Calculated mean nearest-neighbour distance, lattice parameter c and minimum direct gap for crystals of space group Cm

This table covers 6 crystals of space group Cm. It shows mean nearest-neighbour distance, lattice parameter c and minimum direct gap. Each value is a vdW-DF result from SIESTA 5.4.2.

```
crystal    mean nearest-neighbour distance (Å)  c (Å)  minimum direct gap (eV)
YSc3AlN5                                 2.198  7.936                     1.40
Sc3AlGaN5                                2.165  7.704                     1.61
Sc3AlInN5                                2.196  7.871                     1.70
Ta3NbO10                                 1.954  6.916                     1.79
CaVAsO6                                  1.813  7.031                     2.24
KPH2SO3                                  1.512  5.993                     4.54
```

Look at mean nearest-neighbour distance and minimum direct gap side by side. A larger mean nearest-neighbour distance usually comes with a smaller minimum direct gap. Take Sc3AlInN5 and Sc3AlGaN5. Sc3AlInN5 has the larger mean nearest-neighbour distance, 2.196 Å against 2.165 Å. But its minimum direct gap is larger, 1.70 eV against 1.61 eV. Split the table in two. The 3 crystals that contain oxygen average 2.86 eV in minimum direct gap, the others 1.57 eV. These results say nothing about whether the crystals can all be made. Some are known only on paper.